Computed defect formation energy and maximum shift of a host atom of germanium vacancies

Below are 14 germanium vacancies. For each one, the table shows the defect formation energy and maximum shift of a host atom that come out of our PET-OMat-S calculations in UPET.

| crystal | crystal structure | defect | defect formation energy (eV) | max. shift of a host atom (Å) |
|---|---|---|---|---|
| SiGe3 | P3m1 | Ge vacancy (site 9 of 9), cell of 35 atoms | 2.461 | 2.28 |
| Si4Ge3Sn | Pm | Ge vacancy (site 1 of 3), +0.75% biaxial strain in the (100) plane, cell of 31 atoms | 1.680 | 2.15 |
| Si2Ge5Sn | P3m1 | Ge vacancy (next to 4 Si), cell of 31 atoms | 2.521 | 2.12 |
| Ge3C | P3m1 | Ge vacancy (site 2 of 6), cell of 31 atoms | 0.136 | 0.49 |
| Si5Ge | P3m1 | Ge vacancy (site 2 of 2), cell of 47 atoms | 3.404 | 0.46 |
| SiGe6 | R-3m | Ge vacancy (site 6 of 6), cell of 55 atoms | 2.414 | 0.33 |
| Ge | diamond | Ge vacancy, cell of 31 atoms | 2.427 | 0.33 |
| Si3Ge2Sn | P3m1 | Ge vacancy (site 1 of 2), cell of 23 atoms | 2.554 | 0.26 |
| Si11Ge | P3m1 | Ge vacancy, cell of 47 atoms | 3.480 | 0.19 |
| Pt4Si3Ge3 | P-6m2 | Ge vacancy (7-fold site), cell of 29 atoms | 0.607 | 0.18 |
| Si3Ge3N8 | R3 | Ge vacancy, cell of 27 atoms | 7.829 | 0.16 |
| SiGe5N8 | Pm | Ge vacancy (site 3 of 5), cell of 27 atoms | 8.868 | 0.12 |
| GeO2 | P4_2/mnm | Ge vacancy, −2% biaxial strain in the (001) plane, cell of 23 atoms | 10.994 | 0.08 |
| Zr2V2SiGe | P4mm | Ge vacancy, cell of 23 atoms | 3.897 | 0.05 |

The Ge vacancy in GeO2 has the highest defect formation energy in the table, 10.994 eV, and the Ge vacancy in Ge3C has the lowest, 0.136 eV. If we compare any two crystals, the one with the larger maximum shift of a host atom most often has the lower defect formation energy. One exception shows up with the Ge vacancy in Si2Ge5Sn and the Ge vacancy in Pt4Si3Ge3: the Ge vacancy in Si2Ge5Sn has the larger maximum shift of a host atom (2.12 Å against 0.18 Å), and still its defect formation energy is higher, 2.521 eV against 0.607 eV. Each defect is neutral, and we count its energy with atoms going to or coming from the pure elements.